The table lists the Fermi velocity and density of states near the Fermi level of 9 crystals that contain antimony, calculated with PW91 in GPAW. All calculations used structures previously relaxed with PBEsol. The mean atomic mass in the table was obtained directly from the formula and not from the calculations.

| crystal | structure | mean atomic mass (u) | mean Fermi velocity (×10⁵ m/s) | DOS within 0.2 eV of the Fermi level (states/eV per atom) |
|---|---|---|---|---|
| BSbN2 | P3m1 | 40.15 | 4.4 | 0.232 |
| AlGaSbN | R3m | 58.12 | 5.5 | 0.413 |
| AgSbS2 | Pmmm | 73.44 | 5.4 | 0.521 |
| GaInSbN | Pmm2 | 80.08 | 7.5 | 0.289 |
| NiSb | NiAs type | 90.23 | 6.6 | 0.516 |
| GaSb | CsCl type | 95.74 | 12.8 | 0.520 |
| In2SbCl | R-3m | 96.71 | 5.1 | 0.476 |
| InSb | CsCl type | 118.29 | 11.3 | 0.579 |
| SbTe | NiAs type | 124.68 | 9.2 | 0.533 |

The mean atomic mass tended to rise with the density of states near the Fermi level. The comparison of AgSbS2 with In2SbCl ran counter to this: a density of states near the Fermi level of 0.521 states/eV per atom against 0.476 states/eV per atom came with a mean atomic mass of 73.44 u against 96.71 u, so the mean atomic mass of AgSbS2 was lower.